For this exercise, the band gaps of 10 crystals with the cubic perovskite structure were calculated with r2SCAN+SOC, using the unnamed code, and collected in the table below. The column for mean atomic mass did not come from the calculations. It was worked out from the formula.

```
crystal  band gap (eV)  mean atomic mass (u)
LaAlO3             4.0                 42.78
CsCaF3             8.0                 46.00
KTaO3              2.5                 53.61
BaZrO3             3.7                 55.31
BaSnO3             1.7                 60.81
SrHfO3             4.3                 62.82
CsHgCl3            0.0                 87.97
CsPbCl3            1.0                 89.29
CsSnI3             0.1                126.46
CsPbI3             0.3                144.16
```

Of all entries, CsCaF3 had the largest band gap (8.0 eV) and CsHgCl3 the smallest band gap (0.0 eV). The table showed a tendency for the band gap to be smaller in crystals whose mean atomic mass was higher. One exception was SrHfO3. Its mean atomic mass of 62.82 u was higher than the 53.61 u of KTaO3, but its band gap of 4.3 eV was larger than the 2.5 eV of KTaO3.